We calculated the Poisson's ratio, elastic constant C33, mean nearest-neighbour distance and formation energy of 9 crystals that contain aluminium with PET-OMat-S, using UPET 0.3.1, and collect the results here.

```
crystal             Poisson's ratio  C33 (GPa)  mean nearest-neighbour distance (Å)  formation energy (eV/atom)
AlMo3C2 (P6_3/mmc)            0.288     345.63                                2.231                      -0.111
Al2S3 (R-3c)                  0.274     172.25                                2.396                      -1.020
AlCoCu2 (P3m1)                0.318     250.03                                2.502                      -0.027
Al3Ga3BiAs5 (P3m1)            0.258     113.43                                2.506                      -0.280
Al5CoNi (R3m)                 0.357     155.22                                2.563                      -0.197
ZrHfAl2Fe2 (P-62m)            0.353     141.74                                2.566                      -0.382
Ti2AlW (P4/mmm)               0.283     200.54                                2.747                      -0.285
AlCoAg2 (R-3m)                0.373     167.96                                2.767                       0.219
Hf2AlAsTe2 (P-4m2)            0.181      30.32                                2.830                      -0.692
```

The formation energy is highest for AlCoAg2, with 0.219 eV/atom, and lowest for Al2S3, with -1.020 eV/atom. There is a tendency for the formation energy and the Poisson's ratio to rise together, so a higher formation energy usually comes with a higher Poisson's ratio. The trend does not hold for AlMo3C2 and ZrHfAl2Fe2. With -0.111 eV/atom against -0.382 eV/atom, AlMo3C2 has the higher formation energy, and still its Poisson's ratio, at 0.288, is lower than that of ZrHfAl2Fe2, at 0.353. Crystals that contain cobalt, 3 in this table, average -0.002 eV/atom in formation energy, while the others average -0.462 eV/atom.

Not every crystal here is known to be makeable. Calculations like these cannot show that, and some of the crystals exist only on paper.